Crystals of space group I4/mcm, lattice parameter c and Drude plasma energy

Values for lattice parameter c and Drude plasma energy of 11 crystals of space group I4/mcm come from r2SCAN calculations run in the unnamed plane-wave code.

| crystal | c (Å) | Drude plasma energy (eV) |
|---|---|---|
| Al2Cu | 4.77 | 8.642 |
| Na2Au | 5.62 | 5.922 |
| Na2Li | 6.27 | 5.765 |
| Na2In | 5.96 | 5.558 |
| Na2Zn | 4.93 | 5.017 |
| CoSn2 | 5.43 | 4.638 |
| Zr2Ga | 5.45 | 4.118 |
| Hf2Ge | 5.28 | 3.769 |
| Hf2Si | 5.18 | 3.553 |
| Zr2Si | 5.30 | 3.546 |
| Zr2Ir | 5.78 | 3.356 |

Here the Drude plasma energy and the lattice parameter c look unrelated. The highest Drude plasma energy belongs to Al2Cu (8.642 eV) and the lowest to Zr2Ir (3.356 eV). Split the table: the 3 crystals that contain zirconium average 3.673 eV in Drude plasma energy, the others 5.358 eV.